For 8 crystals of space group P2, the table reports the minimum direct gaps as calculated with HSE06@PBE in GPAW 26.7.0. The geometries rest on a prior relaxation with r2SCAN, a different method from the one used for the values. The mean atomic mass does not come from the calculations. It follows from the formula.

| crystal | minimum direct gap (eV) | mean atomic mass (u) |
|---|---|---|
| LaYNb2O8 | 5.7 | 45 |
| LuTa2InO8 | 5.6 | 65 |
| SiGePbO6 | 3.4 | 45 |
| HfSiGeO6 | 6.4 | 42 |
| HfSiO4 | 6.4 | 45 |
| SiGeO4 | 6.4 | 27 |
| ZnCd5SeS5 | 2.0 | 72 |
| ZrSiO4 | 6.7 | 31 |

The table places ZrSiO4 at the top in minimum direct gap with 6.7 eV and ZnCd5SeS5 at the bottom with 2.0 eV. Crystals with a larger minimum direct gap tend to have a lower mean atomic mass, though not in every case.

One exception involves LuTa2InO8 and SiGePbO6. The minimum direct gap of LuTa2InO8 (5.6 eV) exceeds that of SiGePbO6 (3.4 eV), while its mean atomic mass (65 u) is higher than that of SiGePbO6 (45 u). With minimum direct gaps of 5.7 eV and 5.6 eV, LaYNb2O8 and LuTa2InO8 are close in minimum direct gap. Their mean atomic masses, 45 u and 65 u, are not.